Volume per atom and density of states near the Fermi level for a set of crystals of two elements

For 20 crystals of two elements, the volume per atom and density of states near the Fermi level were calculated with r2SCAN, using VASP, and are collected in the table below. Of the listed quantities, the mean atomic mass is the one that does not depend on the calculations, since the formula determines it.

```
crystal	structure	volume per atom (Å³)	DOS within 0.2 eV of the Fermi level (states/eV per atom)	mean atomic mass (u)
CdHg3	P6_3/mmc	25.367	0.3	179
La2Bi	I4/mmm	34.348	1.2	162
PtSb	rock salt	20.817	0.4	158
TaSn	zinc blende	31.135	1.0	150
ZrTl	P4/nmm	23.808	1.0	148
NbIr	Pmma	15.974	0.9	143
La2In	P6_3/mmc	32.858	1.4	131
WS	WC type	14.422	0.8	108
HfP	rock salt	17.742	0.4	105
SiSn3	P-6m2	31.180	0.1	96
TaCo3	Cu3Au type	11.687	0.7	89
InCu	R-3m	17.782	0.3	89
Nb3Cu	Cu3Au type	16.496	1.2	86
NiMo2	I4/mmm	14.179	1.4	84
RuGe2	I4/mmm	15.087	0.7	82
InCu2	I4/mmm	14.781	0.2	81
Ga3Rh	Cu3Au type	14.718	0.6	78
VRh	P4/mmm	13.450	1.0	77
Si3Sn	Fm-3m	17.920	0.5	51
RhO2	rutile	10.399	0.6	45
```

Crystals with a larger volume per atom tend to have a higher mean atomic mass as well, though not without exception. Not every pair follows the tendency. Si3Sn has the larger volume per atom (17.920 Å³, compared with 14.422 Å³ for WS), yet its mean atomic mass is lower (51 u, compared with 108 u). Compare TaSn and SiSn3. With a volume per atom of 31.135 Å³ and 31.180 Å³, they are almost alike in this respect, yet the mean atomic mass is 150 u for TaSn and 96 u for SiSn3. The 3 crystals that contain tin have a mean volume per atom of 26.745 Å³. For the others, the mean is 18.466 Å³. The largest volume per atom belongs to La2Bi, at 34.348 Å³. The smallest volume per atom belongs to RhO2, at 10.399 Å³.